### Computed defect formation energy and gap between filled and empty levels for point defects in crystals that contain sulfur

This table gives calculated defect formation energy and gap between filled and empty levels for 10 point defects in crystals that contain sulfur. The calculations used PBEsol and were run in GPAW 26.7.0.

| crystal | crystal structure | defect | defect formation energy (eV) | gap between filled and empty levels (eV) |
|---|---|---|---|---|
| MgZn2S3 | I-4m2 | Zn-on-Mg antisite, cell of 30 atoms | 1.152 | 2.3 |
| Ga2TeS2 | I4_1md | S vacancy, cell of 29 atoms | 2.103 | 1.5 |
| GeSn4Te2S3 | Cm | Sn vacancy (site 3 of 4), cell of 29 atoms | 0.657 | 0.0 |
| ZrSiS | P4/nmm | S interstitial, −2.4% biaxial strain in the (001) plane, cell of 25 atoms | 5.239 | 0.0 |
| LiZnPS4 | I-4 | Zn-on-P antisite, cell of 35 atoms | 3.599 | 0.0 |
| Pb3SeS2 | P-3m1 | O interstitial, cell of 37 atoms | -0.362 | 0.1 |
| InAgS2 | I-42d | In-on-Ag antisite, cell of 32 atoms | 0.901 | 0.0 |
| Zn5Se2S3 | R3m | Se-on-S antisite (site 2 of 3), cell of 30 atoms | 0.328 | 1.5 |
| PtSnTe2S2 | Cm | Pt vacancy, cell of 23 atoms | 1.807 | 0.0 |
| GaCuTeS | R3m | Cu-on-Ga antisite, cell of 28 atoms | 0.678 | 0.0 |

The highest defect formation energy belongs to the S interstitial in ZrSiS (5.239 eV), the lowest defect formation energy to the O interstitial in Pb3SeS2 (-0.362 eV). The gap between filled and empty levels does not follow the defect formation energy in any clear way.

Each defect is neutral, and any atom that is added or removed comes from or goes to the pure element.